## Table of mean nearest-neighbour distance, surface energy, electron affinity and ionisation energy for films that contain germanium

Calculated values of mean nearest-neighbour distance, surface energy, electron affinity and ionisation energy for 10 films that contain germanium follow. All runs used PBE in GPAW.

| crystal | crystal structure | film | mean nearest-neighbour distance (Å) | surface energy (J/m²) | electron affinity (eV) | ionisation energy (eV) |
|---|---|---|---|---|---|---|
| ZnGeN2(11-20) | R3m | 4.8 Å | 1.8521 | 1.262 | 5.02 | 5.589 |
| Cs2GeF6(110) | Fm-3m | 13.0 Å | 2.1300 | 0.133 | 2.20 | 7.997 |
| GeSnO4(100) | Cmmm | 9.8 Å | 1.9292 | 1.035 | 7.15 | 7.730 |
| GeTe(001) | Pnma | 4.3 Å | 2.7890 | 0.133 | 3.95 | 4.579 |
| Si3GeC2(110) | C222_1 | 9.1 Å | 2.0217 | 1.176 | 4.14 | 4.630 |
| Mg2Ge(111) | antifluorite | 11.1 Å | 2.7399 | 0.562 | 2.79 | 3.302 |
| GeSe2(010) | Fdd2 | 22.1 Å | 2.3988 | 0.183 | 4.68 | 5.732 |
| SiGeO4(010) | Cmmm | 15.5 Å | 1.8225 | 0.942 | 5.64 | 7.682 |
| SrCaGe(001) | Pnma | 18.4 Å | 3.1019 | 0.609 | 2.38 | 2.528 |
| ZnGeAs2(110) | I-42d | 10.2 Å | 2.4490 | 0.576 | 4.52 | 4.956 |

Crystals with a larger mean nearest-neighbour distance mostly have a lower ionisation energy. One exception: Cs2GeF6(110) has a larger mean nearest-neighbour distance than ZnGeN2(11-20) (2.1300 Å against 1.8521 Å), while its ionisation energy is higher (7.997 eV against 5.589 eV). Another pair runs against the tendency: GeSe2(010) has the larger mean nearest-neighbour distance (2.3988 Å, against 2.0217 Å for Si3GeC2(110)) but the higher ionisation energy (5.732 eV, against 4.630 eV). The ionisation energy ranges from 2.528 eV for SrCaGe(001) to 7.997 eV for Cs2GeF6(110).